**Calculated band gap and ionisation energy of films that contain oxygen**

Listed below are the band gap and ionisation energy of 7 films that contain oxygen, as calculated with PBEsol using Quantum ESPRESSO 7.5. The crystal structures were relaxed beforehand with r2SCAN.

```
crystal       crystal structure    film  band gap (eV)  ionisation energy (eV)
Li2O(111)          antifluorite  10.5 Å          3.005                    3.92
NaNO2(110)                 Imm2  15.2 Å          2.341                    5.67
SiO2(110)                C222_1  13.2 Å          1.791                    6.33
NaCNO(11-20)                R3m   3.5 Å          4.983                    6.63
Al2O3(100)                 C2/m   5.8 Å          4.353                    7.00
HfSiO4(010)                Cmmm  16.4 Å          1.513                    7.02
TiO2(010)                  Pbcn   5.6 Å          2.749                    7.36
```

With 7.36 eV, TiO2(010) has the highest ionisation energy of all crystals in the table, whereas the ionisation energy of Li2O(111) is lowest, at 3.92 eV. No clear relation between the band gap and the ionisation energy is apparent in this table.